The table lists the elastic constant C11 and Young's modulus of 16 crystals of two elements, calculated with AM05 in VASP. The mean atomic mass is not a calculated result. It follows from the formula.

| crystal | C11 (GPa) | mean atomic mass (u) | Young's modulus (GPa) |
|---|---|---|---|
| K2O (antifluorite) | 64 | 31.4 | 34.1 |
| CdTe (zinc blende) | 50 | 120.0 | 38.5 |
| Mg3Sc (Cu3Au type) | 48 | 29.5 | 45.4 |
| CdS (zinc blende) | 73 | 72.2 | 50.9 |
| SrS (rock salt) | 115 | 59.8 | 82.4 |
| WSe3 (ReO3 type) | 185 | 105.2 | 83.3 |
| NiAu3 (Cu3Au type) | 208 | 162.4 | 93.9 |
| LaP (rock salt) | 176 | 84.9 | 114.8 |
| WS3 (ReO3 type) | 235 | 70.0 | 115.1 |
| BeS (zinc blende) | 158 | 20.5 | 160.5 |
| RuGe (CsCl type) | 447 | 86.8 | 233.1 |
| AlIr (CsCl type) | 336 | 109.6 | 273.9 |
| ZrOs (CsCl type) | 393 | 140.7 | 279.1 |
| BAs (zinc blende) | 277 | 42.9 | 295.5 |
| AlN (wurtzite) | 381 | 20.5 | 299.8 |
| TiOs (CsCl type) | 501 | 119.0 | 368.0 |

The elastic constant C11 and the Young's modulus tend to rise together. The tendency does not hold for NiAu3 and BeS. Although NiAu3 has the higher elastic constant C11 of the two (208 GPa, 158 GPa), its Young's modulus of 93.9 GPa is lower than the 160.5 GPa of BeS.